## Calculated density and net spin moment per atom of crystals that contain zinc

Using VASP at the PBEsol level, the density and net spin moment per atom were worked out for 14 crystals that contain zinc, as the table shows. It should be kept in mind that such calculations could not settle whether all of these crystals were makeable, as some existed only on paper.

```
crystal                density (g/cm³)  net moment per atom (μB)
CaMn4ZnSe8 (F-43m)               5.060                       1.1
MnZnNiRh (Pmmm)                  9.369                       1.0
Mn6ZnInC2 (P4/mmm)               7.934                       1.0
ZnCo3Ni3Pd (P4mm)                9.667                       0.9
MnZn3 (Cmmm)                     7.814                       0.7
TmZn (CsCl type)                 9.061                       0.6
Na4ZnCdFe2As4 (I-42m)            4.784                       0.5
MnZn6 (Cmmm)                     7.293                       0.4
Zn2CrGe2 (Imm2)                  6.759                       0.4
Zn3Ni12Ge (Im-3m)                9.229                       0.3
VZnCrO4 (Imma)                   5.409                       0.1
ZnNiPd2 (Pmm2)                  10.537                       0.1
Zn5CuO6 (P3m1)                   5.729                       0.0
Zn2CoO3 (Imm2)                   5.647                       0.0
```

Across these crystals, the density and the net spin moment per atom appeared to vary independently.